**Crystals of space group P3m1 that contain iodine: minimum direct gap and lattice parameter a**

The table below lists the minimum direct gap and lattice parameter a of 11 crystals of space group P3m1 that contain iodine, calculated with PBE+D3(BJ) in GPAW 26.7.0.

| crystal | minimum direct gap (eV) | a (Å) |
|---|---|---|
| CaPb2I6 | 2.33 | 4.510 |
| CdPbI4 | 2.21 | 4.365 |
| MgIBr | 3.26 | 3.986 |
| TiPI | 0.75 | 3.647 |
| MgCdPI | 0.46 | 4.340 |
| LiAuIBr | 0.72 | 4.308 |
| Zn2IN | 0.23 | 3.617 |
| NaSbI2Cl2 | 1.57 | 4.671 |
| HfAsI | 1.75 | 3.861 |
| Mg2IBr3 | 3.00 | 3.906 |
| ZnHgPI | 0.15 | 4.089 |

Knowing the lattice parameter a of a crystal in this table tells us little about its minimum direct gap.